## Computed minimum direct gaps of selected crystals of three elements

The following minimum direct gaps of 16 crystals of three elements come from calculations I ran in VASP with PBE+U. I took the structures from an earlier relaxation at the PBEsol level. I did not calculate the mean atomic mass. It follows from the chemical formula.

```
crystal,mean atomic mass (u),minimum direct gap (eV)
LuTlSe2 (R-3m),134.3,1.754
BaZrO3 (cubic perovskite),55.3,3.423
ZrGe3O8 (Cmmm),36.4,1.922
Y2Si2O7 (C2/m),31.5,4.976
ZnSnO3 (R-3),46.4,2.059
HfGe3O8 (Cm),43.7,2.290
HfTiS4 (P2_1/m),59.1,0.664
Zr3HfO8 (Pm-3m),48.3,3.432
ZrTiO4 (P2_1/m),33.8,3.947
ZnGa2Se4 (Ama2),74.4,0.921
InCuSe2 (I-42d),84.1,0.295
LaCuS2 (P2_1/c),66.6,1.526
Cu2Ag3Cl5 (C2/m),62.8,1.383
Si3SnO8 (Cmmm),27.6,3.419
ZnSiO3 (R-3),28.3,4.529
Lu2Si2O7 (C2/m),47.1,4.888
```

I see a general tendency for the minimum direct gap to decrease as the mean atomic mass increases. Lu2Si2O7 and Si3SnO8 go against this: Lu2Si2O7 has the higher mean atomic mass of the two (47.1 u against 27.6 u), yet its minimum direct gap is larger (4.888 eV against 3.419 eV). I find a mean minimum direct gap of 4.453 eV for the 4 crystals that contain silicon and of 1.968 eV for the remainder.